# Results: formation energy, volume per atom, maximum zone-centre phonon frequency without LO shift and Debye temperature for crystals that contain indium

The table below lists the formation energy, volume per atom, maximum zone-centre phonon frequency without LO shift and Debye temperature of 7 crystals that contain indium, which I calculated with PET-OMAD-S in UPET.

| crystal | formation energy (eV/atom) | volume per atom (Å³) | max. phonon at Γ, no LO shift (cm⁻¹) | elastic Debye temperature (K) |
|---|---|---|---|---|
| YSc2InN4 (I4/mmm) | -1.394 | 12.36 | 546 | 636 |
| GaInAsN (R3m) | 0.159 | 18.71 | 477 | 209 |
| Al3InSb4 (R3m) | -0.097 | 30.40 | 323 | 252 |
| Ga2In3As4P (Imm2) | -0.230 | 25.39 | 317 | 264 |
| In2Pt8Bi (P4/mmm) | -0.264 | 17.17 | 185 | 218 |
| In3SbTe5Se (Cm) | -0.245 | 29.26 | 169 | 135 |
| KInBr2 (P-3m1) | -1.231 | 34.96 | 128 | 126 |

Set side by side, the maximum zone-centre phonon frequencies without LO shift and formation energies of these crystals show no clear pattern. I get the highest formation energy for GaInAsN, at 0.159 eV/atom, and the lowest formation energy for YSc2InN4, at -1.394 eV/atom.